Selected crystals that contain rhodium: calculated elastic constant C44, Grüneisen parameter and mean nearest-neighbour distance

Listed below are 17 crystals that contain rhodium with their elastic constant C44, Grüneisen parameter and mean nearest-neighbour distance. All values were computed with PBEsol using VASP 6.6.1.

| crystal | structure | C44 (GPa) | Grüneisen parameter at 300 K | mean nearest-neighbour distance (Å) |
|---|---|---|---|---|
| NbCo2Rh | P4/mmm | 189.3 | 2.0 | 2.5963 |
| CaRh2Ge2 | I4/mmm | 56.4 | 1.6 | 2.5813 |
| LaRh3B | Pm-3m | 55.5 | 1.8 | 2.2868 |
| Al3Rh | P-6m2 | 15.3 | 1.8 | 2.6056 |
| GaRh | P2_13 | 75.3 | 2.0 | 2.5058 |
| RhSe2 | Pa-3 | 49.4 | 1.3 | 2.4848 |
| NiRh3 | P-6m2 | 77.8 | 2.2 | 2.5717 |
| KRh2P2 | I4/mmm | 19.8 | 1.2 | 2.5297 |
| VRh3 | Cu3Au type | 219.8 | 2.4 | 2.6555 |
| TaRh3 | Cu3Au type | 210.0 | 2.2 | 2.7197 |
| RhSn | NiAs type | 101.5 | 1.3 | 2.6655 |
| LuRh2 | cubic Laves | 99.3 | 2.0 | 2.7567 |
| NbRh3 | Cu3Au type | 202.7 | 2.2 | 2.7181 |
| TaRh2Ir | P4/mmm | 228.4 | 2.3 | 2.7228 |
| Al2NiRh | P4/mmm | 123.1 | 2.0 | 2.5133 |
| Li2AlRh | F-43m | 60.7 | 1.3 | 2.5700 |
| ScRh3 | Cu3Au type | 136.8 | 2.1 | 2.7381 |

Of the crystals listed, TaRh2Ir has the highest elastic constant C44 (228.4 GPa) and Al3Rh the lowest (15.3 GPa). A larger Grüneisen parameter mostly goes with a higher elastic constant C44 in these crystals. Counter to this, NiRh3 combines a larger Grüneisen parameter than NbCo2Rh (2.2 against 2.0) with a lower elastic constant C44 (77.8 GPa against 189.3 GPa).